# Computed minimum direct gap and density of crystals of space group P3m1 that contain sulfur

The data set covers 7 crystals of space group P3m1 that contain sulfur. For each crystal it gives minimum direct gap and density, calculated with r2SCAN+D3(BJ) using the unnamed plane-wave code.

<table>
<tr><th>crystal</th><th>minimum direct gap (eV)</th><th>density (g/cm³)</th></tr>
<tr><td>Cd4Te2SeS</td><td>0.60</td><td>5.555</td></tr>
<tr><td>Hf4TiSe8S2</td><td>0.39</td><td>6.729</td></tr>
<tr><td>In4TeSeS2</td><td>0.62</td><td>5.154</td></tr>
<tr><td>Zn4Cd4SeS7</td><td>1.75</td><td>4.690</td></tr>
<tr><td>Ga8Se5S3</td><td>1.60</td><td>4.647</td></tr>
<tr><td>SiSeS</td><td>1.81</td><td>3.896</td></tr>
<tr><td>AlAgS2</td><td>2.45</td><td>4.585</td></tr>
</table>

- The density ranges from 3.896 g/cm³ for SiSeS to 6.729 g/cm³ for Hf4TiSe8S2.
- A higher density tends to go with a smaller minimum direct gap.
- Zn4Cd4SeS7 and Ga8Se5S3 run against this tendency. The density of Zn4Cd4SeS7 is higher, at 4.690 g/cm³ against 4.647 g/cm³. Yet its minimum direct gap is larger, at 1.75 eV against 1.60 eV.